Values of formation energy, lattice parameter c and mean nearest-neighbour distance for crystals of the CdI2 type that contain selenium

Values of formation energy, lattice parameter c and mean nearest-neighbour distance are given for 6 crystals of the CdI2 type that contain selenium. They were obtained from rVV10 calculations run in the unnamed plane-wave code.

| crystal | formation energy (eV/atom) | c (Å) | mean nearest-neighbour distance (Å) |
|---|---|---|---|
| Se2C | 1.398 | 6.1178 | 2.304 |
| NiSe2 | -0.258 | 5.0156 | 2.434 |
| SiSe2 | -0.231 | 6.1345 | 2.511 |
| PdSe2 | -0.263 | 4.9661 | 2.579 |
| MoSe2 | -0.372 | 6.5465 | 2.588 |
| ZrSe2 | -1.315 | 6.1744 | 2.724 |

Extremes of formation energy: maximum 1.398 eV/atom (Se2C), minimum -1.315 eV/atom (ZrSe2). The table shows a broad inverse relation between formation energy and mean nearest-neighbour distance: a higher formation energy usually accompanies a smaller mean nearest-neighbour distance. Counter to this, SiSe2 combines a higher formation energy than NiSe2 (-0.231 eV/atom against -0.258 eV/atom) with a larger mean nearest-neighbour distance (2.511 Å against 2.434 Å).